This update covers 7 crystals of three elements, with the volume per atom, elastic constant C12 and maximum zone-centre phonon frequency without LO shift of each calculated with PET-OMat-S in UPET 0.3.1.

```
crystal	volume per atom (Å³)	C12 (GPa)	max. phonon at Γ, no LO shift (cm⁻¹)
HfGe2Sn (R3m)	29.565	41	204.6
CrMoSe6 (Fm-3m)	28.804	25	245.4
NbVSi2 (R-3m)	15.854	114	369.6
TiCu4Mo (F-43m)	13.321	110	355.8
AlNi2Mo (Heusler)	12.868	190	294.2
HfVN2 (P-6)	10.998	201	694.7
Mn3Fe8Co (R32)	10.277	101	301.2
```

Where the elastic constant C12 is higher, the maximum zone-centre phonon frequency without LO shift is usually higher too. A case that breaks the pattern is AlNi2Mo next to TiCu4Mo. Its elastic constant C12 is higher, 190 GPa compared with 110 GPa, and still its maximum zone-centre phonon frequency without LO shift is lower, 294.2 cm⁻¹ compared with 355.8 cm⁻¹.